The maximum gap near the Fermi level, defect formation energy and maximum atomic spin moment given here for 8 point defects in crystals that contain germanium are results of PBE calculations run in Quantum ESPRESSO.

| crystal | crystal structure | defect | max. gap near the Fermi level (eV) | defect formation energy (eV) | max. spin moment of an atom (μB) |
|---|---|---|---|---|---|
| Hf3GeO8 | P-43m | F interstitial, cell of 25 atoms | 4.284 | 1.0 | 0.10 |
| Y2SiGeO7 | Cm | Y vacancy, cell of 32 atoms | 4.048 | 14.3 | 0.43 |
| Al2Ga2GeO8 | Cm | Al vacancy (6-fold site), cell of 25 atoms | 2.474 | 12.1 | 0.57 |
| Li2CdGeO4 | C222_1 | Cd vacancy, cell of 31 atoms | 2.330 | 5.1 | 0.38 |
| Si5Ge7N16 | P1 | N interstitial, cell of 29 atoms | 1.366 | 4.6 | 0.20 |
| Si2GeN4 | Cc | N vacancy (site 3 of 4), cell of 27 atoms | 1.053 | 3.9 | 0.06 |
| Ca2Ge | I4/mmm | Ca vacancy, +1.5% biaxial strain in the (001) plane, cell of 23 atoms | 0.379 | 2.7 | 0.19 |
| La3CuGeSe7 | P6_3 | Ge-on-Se antisite (site 1 of 3), cell of 24 atoms | 0.285 | 3.0 | 0.39 |

The highest defect formation energy in the table belongs to the Y vacancy in Y2SiGeO7, at 14.3 eV, and the lowest to the F interstitial in Hf3GeO8, at 1.0 eV. In general, the defect formation energy is higher where the maximum atomic spin moment is larger. The Ca vacancy in Ca2Ge has a larger maximum atomic spin moment than the N vacancy in Si2GeN4, 0.19 μB against 0.06 μB. Its defect formation energy is nevertheless lower, 2.7 eV against 3.9 eV. For the 4 crystals that contain oxygen, the mean defect formation energy is 8.1 eV, against 3.5 eV for the rest. Every defect carries no charge. The reference for exchanged atoms is the pure elements.